The table collects calculated Young's modulus and bulk modulus for 10 crystals of space group C2/m. The method was EAM, and the program LAMMPS 22 Jul 2025.

```
crystal,Young's modulus (GPa),bulk modulus (GPa)
CoWMo2,257,216
CoCu3,145,130
CoNi4,211,179
Fe3Pd,121,143
Al6Co,88,84
Co2Cu2Ag,87,130
CoNi6Pt7,160,217
Al6Ag,71,88
AuPd2Pt12,159,262
FeNi4Pd2,125,152
```

- As a rule, though not always, the crystals whose bulk modulus is higher are also those whose Young's modulus is higher.
- Compare AuPd2Pt12 with CoWMo2. The bulk modulus of AuPd2Pt12 is 262 GPa, that of CoWMo2 216 GPa, and yet the Young's modulus of AuPd2Pt12 (159 GPa) is lower than that of CoWMo2 (257 GPa).
- Compare CoWMo2 and CoNi6Pt7. Their bulk modulus is almost equal, at 216 GPa and 217 GPa, whereas the Young's modulus is 257 GPa for the one and 160 GPa for the other.